### Computed band gap and elastic constant C12 across crystals of space group R3m

This table covers 11 crystals of space group R3m. Their band gap and elastic constant C12 come from rev-vdW-DF2 calculations run in CP2K.

```
crystal	band gap (eV)	C12 (GPa)
ScSbTeSe2	0.52	24
ZnPb3Se3S	0.76	22
ScGeBiTe4	0.72	19
AlGaSbAs	0.00	32
Ge4SeS3	0.43	29
Ge4Se3S	0.35	26
SnBiSbTe4	0.27	17
GeBiSbTe4	0.41	17
ZnSnS2	0.95	34
Ge3C	0.00	55
GeS	0.53	30
```

For the rest of the table the mean elastic constant C12 is 32 GPa, compared with 18 GPa for the 3 crystals that contain bismuth. Sorting by the elastic constant C12 leaves the band gap without a clear pattern. Some of these crystals exist only on paper, and calculations of this kind do not show which can be made.